### Crystals of three elements compared by volume per atom, formation energy, effective hole mass and band gap

r2SCAN calculations in VASP gave the volume per atom, formation energy, effective hole mass and band gap listed here for 10 crystals of three elements.

```
crystal  structure  volume per atom (Å³)  formation energy (eV/atom)  hole mass (mₑ)  band gap (eV)
GaTlS2        I222                24.146                     -0.4205             0.6           0.97
MgAs3P          Pc                22.485                     -0.3108             0.3           0.36
LiSbS3         R3c                20.125                     -0.4702             0.8           0.70
HfSn5N8        I-4                15.135                     -0.1283             0.5           0.77
LaTaO4        Cmmm                14.793                     -3.3015             1.3           2.81
MgSnO2        Pmmn                14.538                     -1.8587             0.8           2.03
YInN2     I4_1/amd                13.732                     -0.9821             0.6           1.63
Sc4InN5       I4/m                11.716                     -1.7399             0.5           1.32
ZrGeO4      P2_1/c                11.015                     -2.7199             1.9           3.17
Sc3AlN4     P2_1/m                10.687                     -1.9572             0.4           0.66
```

Broadly, effective hole mass and band gap rise together, so a larger effective hole mass usually means a larger band gap. The trend fails for LiSbS3 against Sc4InN5. With the larger effective hole mass (0.8 mₑ against 0.5 mₑ), LiSbS3 has the smaller band gap (0.70 eV against 1.32 eV). The effective hole mass is largest for ZrGeO4, at 1.9 mₑ, and smallest for MgAs3P, at 0.3 mₑ.